The table below lists the net spin moment per atom and density of states near the Fermi level of 8 crystals that contain sulfur, all calculated with r2SCAN in VASP. For the record, rev-vdW-DF2 was used to relax the crystal structures before these values were calculated.

| crystal | structure | net moment per atom (μB) | DOS within 0.2 eV of the Fermi level (states/eV per atom) |
|---|---|---|---|
| MnTeS | P-6m2 | 0.96 | 0.40 |
| VWTe2S2 | P-6m2 | 0.17 | 0.27 |
| HfVTe2S2 | P2/m | 0.22 | 0.42 |
| CrPtS4 | P2/m | 0.43 | 0.38 |
| ReWS4 | P-6m2 | 0.15 | 0.38 |
| ReMoS4 | P-6m2 | 0.15 | 0.39 |
| HfVSe2S2 | P-3m1 | 0.18 | 0.27 |
| TiCrS4 | P2/m | 0.36 | 0.35 |

No clear pattern connects density of states near the Fermi level with net spin moment per atom across the table.

Whether every one of these crystals can be synthesised is not something these calculations answer, and a few are purely hypothetical.